Below are the density, static permittivity, formation energy and lattice parameter b of 6 crystals of space group Amm2. They were calculated with r2SCAN. The program was the unnamed code.

| crystal | density (g/cm³) | static relative permittivity | formation energy (eV/atom) | b (Å) |
|---|---|---|---|---|
| Ga4AsP3 | 4.45 | 12 | -0.5015 | 7.79 |
| SiPN3 | 3.11 | 9 | -0.7503 | 5.08 |
| Zr3TiN4O2 | 4.04 | 18 | -2.2890 | 5.59 |
| Al4As3P | 3.39 | 10 | -0.6562 | 7.96 |
| ZrTi3N4O2 | 3.58 | 26 | -2.1996 | 5.41 |
| Al4AsP3 | 2.71 | 10 | -0.7137 | 7.82 |

- No crystal in the table has a static permittivity above that of ZrTi3N4O2, which is 26. None has a static permittivity below that of SiPN3, which is 9.
- Where the density is higher, the static permittivity is usually higher too.
- Ga4AsP3 and ZrTi3N4O2 form an exception. Ga4AsP3 has the higher density of the two, with 4.45 g/cm³ against 3.58 g/cm³. Its static permittivity, however, is lower, with 12 against 26.
- Consider the 3 crystals that contain nitrogen. Their static permittivity has a mean of 18. The other crystals have a mean static permittivity of 11.